# Crystals that contain tungsten, with calculated entropy at 298 K and volume per atom

This page collects calculated values of entropy at 298 K and volume per atom for 10 crystals that contain tungsten. All calculations were carried out in VASP with PBEsol.

```
crystal	structure	entropy at 298 K (J/(K·mol of atoms))	volume per atom (Å³)
NiW2B2	Immm	20.43	10.17
CoW2B2	Immm	20.43	10.10
TaW2N3	R32	21.12	10.27
WSi2	P6_222	22.37	13.32
SrCaW2O8	I-4	22.81	13.68
RuWN	P4/nmm	25.04	11.37
Ni8WMo	P4/m	28.30	11.25
W3Si	Pm-3n	30.36	14.74
SrWS4	I4_1/a	36.14	25.36
Pt2W	Immm	36.90	14.97
```

Crystals with a larger volume per atom tend to have a higher entropy at 298 K as well, although the trend is not without exceptions. WSi2 and Ni8WMo run counter to this tendency. WSi2 has the larger volume per atom of the two, 13.32 Å³ against 11.25 Å³, but a lower entropy at 298 K, 22.37 J/(K·mol of atoms) against 28.30 J/(K·mol of atoms).